Calculated density of states near the Fermi level and maximum atomic spin moment are given here for 8 point defects in crystals that contain barium. The method is PBE, and the program is GPAW 26.7.0.

<table>
<tr><th>crystal</th><th>crystal structure</th><th>defect</th><th>DOS within 0.4 eV of the Fermi level (states/eV per atom)</th><th>max. spin moment of an atom (μB)</th></tr>
<tr><td>Ba2MgReO6</td><td>Fm-3m</td><td>16.7% N</td><td>0.0</td><td>0.0</td></tr>
<tr><td>Ba2TaFeO6</td><td>P4/mmm</td><td>Ba vacancy, cell of 29 atoms</td><td>0.1</td><td>3.6</td></tr>
<tr><td>Ba2CaOsO6</td><td>Fm-3m</td><td>16.7% N</td><td>0.2</td><td>0.5</td></tr>
<tr><td>BaPtSi</td><td>P2_13</td><td>Fe-doped, cell of 24 atoms</td><td>0.4</td><td>2.0</td></tr>
<tr><td>BaNiS2</td><td>P4/nmm</td><td>25% Al</td><td>0.5</td><td>0.7</td></tr>
<tr><td>BaAl9Fe2</td><td>P6/mmm</td><td>Cr-doped, cell of 24 atoms</td><td>0.5</td><td>1.5</td></tr>
<tr><td>BaMn2As2</td><td>I4/mmm</td><td>Pb-doped, cell of 25 atoms</td><td>0.7</td><td>2.3</td></tr>
<tr><td>BaHfFe2Si2</td><td>P4mm</td><td>Hf vacancy, cell of 23 atoms</td><td>0.9</td><td>0.1</td></tr>
</table>

The density of states near the Fermi level ranges from 0.0 states/eV per atom for Ba2MgReO6 with 16.7% N to 0.9 states/eV per atom for the Hf vacancy in BaHfFe2Si2. Sorting the table by the maximum atomic spin moment does not bring the densities of states near the Fermi level into any clear order. In the table, 3 crystals contain oxygen. Their mean density of states near the Fermi level is 0.1 states/eV per atom, against 0.6 states/eV per atom for the rest.